## Computed volumes per atom, crystals that contain indium

Scope: 10 crystals that contain indium. Quantities: volumes per atom. Method: GFN1-xTB, run in tblite. Unlike the other columns, the mean atomic mass is fixed by the formula alone.

```
crystal            volume per atom (Å³)  mean atomic mass (u)
In6SbAsP4 (C222)                 27.922                    84
GaIn3AsP3 (R3m)                  25.579                    73
Ga5InAs5P (P3m1)                 23.882                    72
Al2In6AsP7 (P3m1)                25.166                    65
Ga2InP3 (P6_3mc)                 23.469                    58
Al3In2As2P3 (R3m)                23.338                    55
ScGa2In3N6 (Cm)                  13.183                    51
Ga2InBP4 (P3m1)                  20.647                    49
YGa6InN8 (C2/m)                  10.921                    46
Al7InP8 (R3m)                    22.111                    34
```

The volume per atom ranges from 10.921 Å³ for YGa6InN8 to 27.922 Å³ for In6SbAsP4. As a rule, the mean atomic mass is higher for the crystals whose volume per atom is larger. Compare Al7InP8 and ScGa2In3N6. The volume per atom is 22.111 Å³ for Al7InP8 and 13.183 Å³ for ScGa2In3N6, and the mean atomic mass is 34 u for Al7InP8 and 51 u for ScGa2In3N6. The crystal with the larger volume per atom thus has the lower mean atomic mass, against the tendency. For the 5 crystals that contain arsenic, the mean volume per atom is 25.177 Å³, compared with 18.066 Å³ for the others.